This table covers 8 crystals of three elements. Their elastic constant C11 and minimum direct gap were calculated with RPBE using GPAW.

```
crystal,structure,C11 (GPa),minimum direct gap (eV)
GaAlSb2,P-4m2,86.5,0.3
Al2InAs3,P3m1,106.6,0.6
Al2SbAs,P-4m2,103.8,0.8
GaAlAs2,P-4m2,119.4,0.8
Al2GaAs3,P3m1,120.8,0.9
Al3As2P,P3m1,131.1,2.0
Al2AsP,R3m,135.4,2.1
HfPtSi,half-Heusler,214.8,2.1
```

HfPtSi shows the highest elastic constant C11 in the table (214.8 GPa), while GaAlSb2 shows the lowest (86.5 GPa). Crystals with a larger minimum direct gap tend to have a higher elastic constant C11 as well. Against the trend, Al2SbAs combines a larger minimum direct gap than Al2InAs3 (0.8 eV versus 0.6 eV) with a lower elastic constant C11 (103.8 GPa versus 106.6 GPa).